# Calculated maximum shift of a host atom and density of states near the Fermi level for point defects in crystals that contain nitrogen

The 8 point defects in crystals that contain nitrogen in the following table were each treated with r2SCAN in VASP 6.6.1, and the table shows the calculated maximum shift of a host atom and density of states near the Fermi level.

```
crystal    crystal structure                                             defect  max. shift of a host atom (Å)  DOS within 0.4 eV of the Fermi level (states/eV per atom)
Hf4AlGaN2              P-6m2                Ga-on-Al antisite, cell of 32 atoms                           0.02                                                       0.31
Nb3MoN4                P-6m2  Mo-on-Nb antisite (site 2 of 2), cell of 32 atoms                           0.02                                                       0.37
TiTaWN3                 P3m1                 W-on-Ti antisite, cell of 24 atoms                           0.03                                                       0.19
TiNbCN                P4/mmm                  N-on-C antisite, cell of 32 atoms                           0.06                                                       0.38
Zr3TiN4                Pm-3m                Ti-on-Zr antisite, cell of 32 atoms                           0.07                                                       0.39
Ti2NbCN2                P3m1                        C vacancy, cell of 23 atoms                           0.08                                                       0.42
Zr2TiN3                 P2/m                       Ti vacancy, cell of 23 atoms                           0.16                                                       0.31
Al3PN2                  P3m1         Al vacancy (site 3 of 6), cell of 35 atoms                           0.48                                                       0.16
```

The density of states near the Fermi level and the maximum shift of a host atom do not appear to be related in any clear way for these crystals. Of the crystals in the table, 3 contain niobium. Their mean density of states near the Fermi level is 0.39 states/eV per atom, whereas that of the rest is 0.27 states/eV per atom.